What the table holds is the elastic constant C33 and bulk modulus of 10 crystals that contain chlorine, and every value comes from a PET-MAD-S 1.6 calculation run in UPET.

```json
[
  {"crystal": "BaSrCl4 (P4/mmm)", "C33 (GPa)": 65.0, "bulk modulus (GPa)": 35.4},
  {"crystal": "SrAgSeCl (P4/nmm)", "C33 (GPa)": 54.5, "bulk modulus (GPa)": 41.9},
  {"crystal": "Rb2LiBiCl6 (P4/mmm)", "C33 (GPa)": 26.8, "bulk modulus (GPa)": 22.0},
  {"crystal": "KHCl2 (I4/mcm)", "C33 (GPa)": 21.6, "bulk modulus (GPa)": 17.5},
  {"crystal": "CuAgCl2 (P4/mmm)", "C33 (GPa)": 68.2, "bulk modulus (GPa)": 53.2},
  {"crystal": "Cs2LiLaCl6 (P4/mmm)", "C33 (GPa)": 50.5, "bulk modulus (GPa)": 19.8},
  {"crystal": "Ca2ClF3 (R3m)", "C33 (GPa)": 68.9, "bulk modulus (GPa)": 52.3},
  {"crystal": "Cs2AuSbCl6 (P4/mmm)", "C33 (GPa)": 23.8, "bulk modulus (GPa)": 23.1},
  {"crystal": "SrLi4Se2Cl2 (P4/mmm)", "C33 (GPa)": 46.4, "bulk modulus (GPa)": 26.4},
  {"crystal": "Cs2GeSnCl6 (P4/mmm)", "C33 (GPa)": 57.8, "bulk modulus (GPa)": 26.3}
]
```

Nothing in the table has an elastic constant C33 above that of Ca2ClF3, 68.9 GPa, or below that of KHCl2, 21.6 GPa. Most of the time, the crystal with the higher elastic constant C33 is also the one with the higher bulk modulus. Take Cs2LiLaCl6 and Cs2AuSbCl6, though. The elastic constant C33 of Cs2LiLaCl6 is higher, 50.5 GPa to 23.8 GPa, but its bulk modulus, at 19.8 GPa, is lower than the 23.1 GPa of Cs2AuSbCl6.